This table gathers calculated ionisation energy, minimum direct gap, electron affinity and mean nearest-neighbour distance for 6 films that contain arsenic. The calculations were done in GPAW 26.7.0 with PBE.

```json
[
  {"crystal": "HgAs2O6(11-20)", "crystal structure": "P-31m", "film": "5.0 Å", "ionisation energy (eV)": 7.29, "minimum direct gap (eV)": 2.576, "electron affinity (eV)": 4.74, "mean nearest-neighbour distance (Å)": 1.8092},
  {"crystal": "Ga5SbAs4(010)", "crystal structure": "Cm", "film": "6.2 Å", "ionisation energy (eV)": 4.93, "minimum direct gap (eV)": 0.625, "electron affinity (eV)": 4.62, "mean nearest-neighbour distance (Å)": 2.5074},
  {"crystal": "AlAs(11-20)", "crystal structure": "wurtzite", "film": "12.1 Å", "ionisation energy (eV)": 5.39, "minimum direct gap (eV)": 1.678, "electron affinity (eV)": 3.82, "mean nearest-neighbour distance (Å)": 2.4566},
  {"crystal": "AlGaSbAs(11-20)", "crystal structure": "P3m1", "film": "4.2 Å", "ionisation energy (eV)": 5.35, "minimum direct gap (eV)": 1.660, "electron affinity (eV)": 3.71, "mean nearest-neighbour distance (Å)": 2.4853},
  {"crystal": "GaInSbAs(100)", "crystal structure": "Pmm2", "film": "10.9 Å", "ionisation energy (eV)": 4.56, "minimum direct gap (eV)": 0.441, "electron affinity (eV)": 4.12, "mean nearest-neighbour distance (Å)": 2.6290},
  {"crystal": "ZnGeAs2(110)", "crystal structure": "I-42d", "film": "8.1 Å", "ionisation energy (eV)": 4.95, "minimum direct gap (eV)": 0.880, "electron affinity (eV)": 4.51, "mean nearest-neighbour distance (Å)": 2.4399}
]
```

The minimum direct gap spans from 0.441 eV for GaInSbAs(100) to 2.576 eV for HgAs2O6(11-20). The order by minimum direct gap and the order by ionisation energy are identical here, with no exception. Taking only the 3 crystals that contain gallium, we get a mean minimum direct gap of 0.909 eV. The other crystals give 1.711 eV.